### Crystals that contain copper compared by densities of states near the Fermi level

For 19 crystals that contain copper, the table gives densities of states near the Fermi level as calculated with PBEsol in Elk. Mean atomic masses are taken from the formula and are not results of the calculations.

| crystal | structure | mean atomic mass (u) | DOS within 0.2 eV of the Fermi level (states/eV per atom) |
|---|---|---|---|
| EuCuSb | P6_3/mmc | 112.4 | 0.881 |
| Cu2AgRu | P3m1 | 84.0 | 0.814 |
| CuRu3 | P-6m2 | 91.7 | 0.712 |
| YCu | CsCl type | 76.2 | 0.581 |
| NiCu3 | Cu3Au type | 62.3 | 0.534 |
| NiCu3 | P-6m2 | 62.3 | 0.510 |
| CuSiSb2 | P4/mmm | 83.8 | 0.500 |
| Hf2Cu | I4/mmm | 140.2 | 0.498 |
| AlCuPt | P3m1 | 95.2 | 0.451 |
| MgCu2 | cubic Laves | 50.5 | 0.414 |
| CuAgN | P-6m2 | 61.8 | 0.401 |
| NiCuSn2 | P-3m1 | 89.9 | 0.384 |
| Cu2Au | cubic Laves | 108.0 | 0.339 |
| AlCu | R-3m | 45.3 | 0.310 |
| LaCu2Si2 | I4/mmm | 64.4 | 0.283 |
| CuAgAu2 | Heusler | 141.3 | 0.280 |
| InCu2Ag | F-43m | 87.4 | 0.268 |
| Cu2AgSn | Heusler | 88.4 | 0.220 |
| MgCuBi | half-Heusler | 98.9 | 0.189 |

In this table the mean atomic mass and the density of states near the Fermi level show no clear relation. With 0.881 states/eV per atom, EuCuSb has the highest density of states near the Fermi level in the table, while MgCuBi has the lowest, 0.189 states/eV per atom. The mean atomic mass hardly separates Cu2AgRu (84.0 u) from CuSiSb2 (83.8 u). Their density of states near the Fermi level, however, does: 0.814 states/eV per atom for Cu2AgRu and 0.500 states/eV per atom for CuSiSb2.